## Computed densities of states near the Fermi level of crystals of four elements

Here 11 crystals of four elements are listed with densities of states near the Fermi level. These values were calculated in VASP with SCAN. Relaxation of the structures was done separately, with LDA. Mean atomic masses come from the chemical formula alone.

```
crystal              mean atomic mass (u)  DOS within 0.2 eV of the Fermi level (states/eV per atom)
AlAgPbAs2 (Pmmm)                       98                                                        0.3
Ta2GeSnC2 (P3m1)                       96                                                        0.5
CdFeSb2S2 (Pm)                         79                                                        0.6
LiAlPbAs2 (Pmmm)                       78                                                        0.4
HfTiRu2N2 (P4mm)                       76                                                        1.1
Ba2TaBiO6 (P4/mmm)                     76                                                        0.1
GaInAsN (P3m1)                         68                                                        0.3
Ni3PdSiGe3 (Pm)                        66                                                        0.3
La2AlBiO6 (P4/mmm)                     61                                                        0.2
Ti3Co3Si2Ge (P-62m)                    50                                                        0.7
Li2NbOsS6 (R3)                         49                                                        0.6
```

The density of states near the Fermi level is highest for HfTiRu2N2 (1.1 states/eV per atom). It is lowest for Ba2TaBiO6 (0.1 states/eV per atom). Sorting the table by the density of states near the Fermi level does not bring the mean atomic masses into any clear order.